Calculated surface energy and work function of films with (111) faces

The table below lists the surface energy and work function of 9 films with (111) faces, all calculated with PBE in Quantum ESPRESSO.

| crystal | crystal structure | film | surface energy (J/m²) | work function (eV) |
|---|---|---|---|---|
| Cs2MoCl6(111) | Fm-3m | 12.2 Å | 0.060 | 5.0 |
| LaBi3(111) | Cu3Au type | 11.6 Å | 0.421 | 3.8 |
| InAg3(111) | Cu3Au type | 4.9 Å | 0.572 | 4.2 |
| YIn3(111) | Cu3Au type | 5.4 Å | 0.720 | 3.5 |
| NiCu2(111) | fluorite | 15.9 Å | 1.038 | 5.0 |
| Pd(111) | fcc | 4.5 Å | 1.370 | 5.3 |
| Ru(111) | fcc | 4.4 Å | 2.263 | 5.0 |
| Nb(111) | bcc | 10.5 Å | 2.393 | 3.8 |
| Mo(111) | bcc | 8.2 Å | 3.091 | 4.0 |

Looking down the work function column, the largest value belongs to Pd(111) (5.3 eV) and the smallest to YIn3(111) (3.5 eV). In this table, the work function and the surface energy show no clear relation.